**Calculated maximum shift of a host atom, defect formation energy and outward shift of the neighbours of point defects in crystals that contain zinc**

I computed the maximum shift of a host atom, defect formation energy and outward shift of the neighbours of 15 point defects in crystals that contain zinc at the PBEsol level with GPAW, and the table below summarizes the values.

```
crystal	crystal structure	defect	max. shift of a host atom (Å)	defect formation energy (eV)	mean outward shift of neighbours (Å)
Zn2In2S5	–	In vacancy (4-fold site), sheet, cell of 35 atoms	0.5	1.759	-0.29
CdZnS2	P3m1	Cd vacancy (site 2 of 3), cell of 35 atoms	0.2	3.585	-0.24
ZnHgSeS	R3m	Hg vacancy, cell of 27 atoms	0.3	2.468	-0.23
LiZn	CsCl type	Zn vacancy, cell of 31 atoms	0.2	0.373	-0.14
Zn2SeS	P-4m2	Zn vacancy, cell of 31 atoms	0.2	3.517	-0.12
ZnWO4	P2/c	W-on-Zn antisite, cell of 24 atoms	0.1	2.032	-0.09
MgZn2	cubic Laves	Zn vacancy, cell of 23 atoms	0.1	0.412	-0.07
ZnTe	P6_3mc	Zn-on-Te antisite (site 1 of 2), cell of 32 atoms	0.1	4.049	-0.07
Zn5CdS6	P3m1	Zn vacancy (site 1 of 5), cell of 35 atoms	0.1	4.147	-0.06
ScZn	CsCl type	Zn-on-Sc antisite, cell of 32 atoms	0.1	1.520	-0.05
ZnGeN2	R3m	Zn vacancy, −0.8% biaxial strain in the (0001) plane, cell of 27 atoms	0.1	4.020	-0.01
RbZn4As3	P4/mmm	Zn-on-As antisite (4-fold site), cell of 32 atoms	0.2	1.964	0.01
TiZn	CsCl type	Ti-on-Zn antisite, cell of 32 atoms	0.0	1.293	0.01
Zn2HgTe2Se	P3m1	Hg-on-Te antisite (next to 4 Zn), cell of 24 atoms	0.1	2.385	0.05
ZnCdTeSe	R3m	Cd-on-Te antisite, cell of 28 atoms	0.1	3.582	0.05
```

In general, the outward shift of the neighbours is smaller where the maximum shift of a host atom is larger, though not in every case. For the Zn-on-As antisite in RbZn4As3 and the W-on-Zn antisite in ZnWO4, the trend is reversed: the Zn-on-As antisite in RbZn4As3 has the larger maximum shift of a host atom of the two (0.2 Å and 0.1 Å), but the outward shift of the neighbours of the Zn-on-As antisite in RbZn4As3 (0.01 Å) is larger than that of the W-on-Zn antisite in ZnWO4 (-0.09 Å). Of the crystals in the table, 5 contain sulfur. Their mean outward shift of the neighbours is -0.19 Å, while that of the others is -0.03 Å.

All defects considered here are neutral. I give their energies for atoms exchanged with the pure elements.